Listed here are 12 crystals of space group P3m1 with their density of states near the Fermi level and mean nearest-neighbour distance. These are calculated values, obtained with PBEsol in SIESTA, not measurements.

| crystal | DOS within 0.2 eV of the Fermi level (states/eV per atom) | mean nearest-neighbour distance (Å) |
|---|---|---|
| TiGeSnC | 0.698 | 2.192 |
| ZnCuO2 | 0.683 | 1.946 |
| Ti2AlRu | 0.829 | 2.629 |
| MnCr2Co | 1.376 | 2.432 |
| SiGe3Sn2 | 0.052 | 2.553 |
| NbCrC | 0.474 | 2.037 |
| AlWCN | 0.244 | 1.961 |
| Ge7Pb | 0.127 | 2.517 |
| GaInAsN | 0.106 | 2.149 |
| TaWN | 0.575 | 2.165 |
| HfWCN | 0.364 | 2.207 |
| Al3NiCu | 0.197 | 2.433 |

Among these crystals the density of states near the Fermi level is highest for MnCr2Co and lowest for SiGe3Sn2, with values of 1.376 states/eV per atom and 0.052 states/eV per atom. No clear connection between the mean nearest-neighbour distance and the density of states near the Fermi level can be seen in these data. Although the mean nearest-neighbour distance of MnCr2Co (2.432 Å) is close to that of Al3NiCu (2.433 Å), their densities of states near the Fermi level are well apart, at 1.376 states/eV per atom and 0.197 states/eV per atom.